**Calculated mean nearest-neighbour distance, density of states near the Fermi level and formation energy for crystals of space group Pmm2**

Calculated mean nearest-neighbour distance, density of states near the Fermi level and formation energy are given for 13 crystals of space group Pmm2. The calculations were done with PBEsol in GPAW. The mean atomic mass is not a result of the calculations. It follows from the formula.

```
crystal       mean nearest-neighbour distance (Å)  DOS within 0.2 eV of the Fermi level (states/eV per atom)  mean atomic mass (u)  formation energy (eV/atom)
CuPtW2                                       2.68                                                      0.522                156.58                      0.0356
Ta3Nb3Al2                                    2.61                                                      1.371                109.44                     -0.1483
AuAsPI                                       2.56                                                      0.464                107.44                      0.2614
NiAg5Sn2                                     2.80                                                      0.344                104.43                     -0.0077
ZnIn2Pd                                      2.75                                                      0.304                100.36                     -0.1907
In2Ni3Ag3Sb2                                 2.59                                                      0.394                 97.28                      0.0338
TaNb3As2P2                                   2.54                                                      0.168                 83.93                     -0.8903
GaInTe2H2                                    2.27                                                      0.272                 73.63                      0.1281
HfTiMo2Si4                                   2.58                                                      0.432                 66.32                     -0.4181
Ti3TaSi3Ge                                   2.58                                                      0.605                 60.18                     -0.5085
GaCu6Si                                      2.53                                                      0.272                 59.89                     -0.1211
Nb3VN4                                       2.14                                                      0.260                 48.21                     -1.2935
NbV2NiSi4                                    2.44                                                      0.482                 45.73                     -0.3994
```

At the top of the range in mean nearest-neighbour distance stands NiAg5Sn2, with 2.80 Å. At the bottom stands Nb3VN4, with 2.14 Å. On the whole, the mean atomic mass is higher in crystals whose mean nearest-neighbour distance is larger. The trend is not without exceptions. Against this tendency, the mean atomic mass of In2Ni3Ag3Sb2 (97.28 u) is lower than that of AuAsPI (107.44 u), although In2Ni3Ag3Sb2 has a larger mean nearest-neighbour distance (2.59 Å against 2.56 Å). For AuAsPI, the mean nearest-neighbour distance is 2.56 Å, and for Ti3TaSi3Ge, 2.58 Å. These are nearly the same. The mean atomic mass values, 107.44 u and 60.18 u, are not.